Set: 7 films that contain indium. Quantities: work function and density of states near the Fermi level. Source: WC calculations in GPAW. The input structures had been relaxed with PBEsol first.

```
crystal            crystal structure                     film  work function (eV)  DOS within 0.2 eV of the Fermi level (states/eV per atom)
AlInPt(110)                        –   8 Å, In at the surface                 4.4                                                       0.46
Na3Zn5In2Sb5(100)                  –  11 Å, In at the surface                 4.3                                                       0.22
In2Au(110)                         –   9 Å, Au at the surface                 4.3                                                       0.38
Al4In8Cu3Ag3(100)                  –  10 Å, Al at the surface                 4.2                                                       0.30
In4CdAu(110)                       –   9 Å, Cd at the surface                 4.1                                                       0.44
In3AuSn(010)                      Cm                    3.5 Å                 3.9                                                       0.70
Li2TiInO4(001)                     –   8 Å, In at the surface                 3.5                                                       0.22
```

No clear trend links the density of states near the Fermi level to the work function here. Group 1: the 3 crystals that contain gold, mean density of states near the Fermi level 0.51 states/eV per atom. Group 2: all others, mean density of states near the Fermi level 0.30 states/eV per atom.